Using VASP with r2SCAN, we computed the maximum zone-centre phonon frequency without LO shift and mean nearest-neighbour distance for a set of 6 crystals of space group Imm2, listed in the table that follows. One column, the mean atomic mass, is simply worked out from the formula rather than calculated.

```
crystal     max. phonon at Γ, no LO shift (cm⁻¹)  mean nearest-neighbour distance (Å)  mean atomic mass (u)
Si3Ge                                     499.25                               2.3643                    39
Si2Sn                                     469.97                               2.4395                    58
Al2GaSb2As                                350.75                               2.5358                    74
GaIn2As2P                                 323.09                               2.5223                    80
Ga3Sb2As                                  254.29                               2.5287                    88
GaIn2Sb3                                  208.42                               2.7204                   111
```

At the top of the range, the mean nearest-neighbour distance of GaIn2Sb3 is largest, at 2.7204 Å. At the bottom sits Si3Ge, with 2.3643 Å. The mean nearest-neighbour distance and the maximum zone-centre phonon frequency without LO shift pull in opposite directions. A larger mean nearest-neighbour distance usually means a lower maximum zone-centre phonon frequency without LO shift. Not every crystal fits, though. Al2GaSb2As has a mean nearest-neighbour distance of 2.5358 Å against 2.5223 Å for GaIn2As2P, but its maximum zone-centre phonon frequency without LO shift, at 350.75 cm⁻¹, is higher than the 323.09 cm⁻¹ of GaIn2As2P.